# Crystals of space group R-3m: elastic constant C44, Debye temperature and maximum zone-centre phonon frequency without LO shift

This table covers 12 crystals of space group R-3m. Its columns give the elastic constant C44, Debye temperature and maximum zone-centre phonon frequency without LO shift. The numbers come from PET-OMAD-S calculations run in UPET 0.3.1.

```
crystal,C44 (GPa),elastic Debye temperature (K),"max. phonon at Γ, no LO shift (cm⁻¹)"
SnN3,39,379.86,978.9
ScAl2InN4,122,767.55,713.0
GaAuO2,34,355.24,642.5
Hf3NbN4,203,514.41,569.4
TiW4,93,315.48,276.7
NbMo3,98,379.43,258.6
Nb3W,42,237.22,213.9
KYSe2,25,261.29,210.6
GaHgSe2,21,200.44,176.5
Ag4Au,34,231.60,171.8
Sr2InTlCd4,8,124.41,137.2
Sb,31,204.49,135.5
```

Which crystal has the highest maximum zone-centre phonon frequency without LO shift? The answer is SnN3, with 978.9 cm⁻¹. The lowest maximum zone-centre phonon frequency without LO shift is found for Sb, with 135.5 cm⁻¹. There is a tendency in the table. Crystals with a higher maximum zone-centre phonon frequency without LO shift generally show a higher Debye temperature. It holds for most crystals, but not necessarily for all. Be careful with this trend. For SnN3, the maximum zone-centre phonon frequency without LO shift is 978.9 cm⁻¹ and the Debye temperature is 379.86 K. For ScAl2InN4, the maximum zone-centre phonon frequency without LO shift is 713.0 cm⁻¹ and the Debye temperature is 767.55 K. Here the higher maximum zone-centre phonon frequency without LO shift comes with a Debye temperature that is lower. The table contains 3 crystals that contain nitrogen. For these, the mean maximum zone-centre phonon frequency without LO shift comes to 753.8 cm⁻¹. For all others it comes to 247.0 cm⁻¹.